Band gap and mean nearest-neighbour distance of crystals that contain cadmium

Calculations with PBE, carried out in GPAW, yielded the band gap and mean nearest-neighbour distance of the 10 crystals that contain cadmium shown in the table.

| crystal | band gap (eV) | mean nearest-neighbour distance (Å) |
|---|---|---|
| Cd3SiO (Pm-3m) | 0.00 | 2.49 |
| ZnCd3Te2S2 (Cmm2) | 0.51 | 2.55 |
| Cd6Se5S (Cm) | 0.60 | 2.64 |
| CdSiBi2 (I-42d) | 0.00 | 2.78 |
| ZnCdF4 (I4_1/a) | 3.32 | 2.02 |
| Cd2Hg2Se3S (Pm) | 0.00 | 2.64 |
| Na2CdSnO4 (P-6m2) | 0.34 | 2.13 |
| Mg2Cd (Cmcm) | 0.00 | 3.07 |
| CdGe2SnO7 (C2) | 1.68 | 1.85 |
| CdHg4Te4Se (I-4) | 0.00 | 2.79 |

A larger band gap is in general accompanied by a smaller mean nearest-neighbour distance. One departure is seen for Cd6Se5S, whose band gap of 0.60 eV is larger than the 0.00 eV of Cd3SiO, while its mean nearest-neighbour distance of 2.64 Å is larger than the 2.49 Å of Cd3SiO.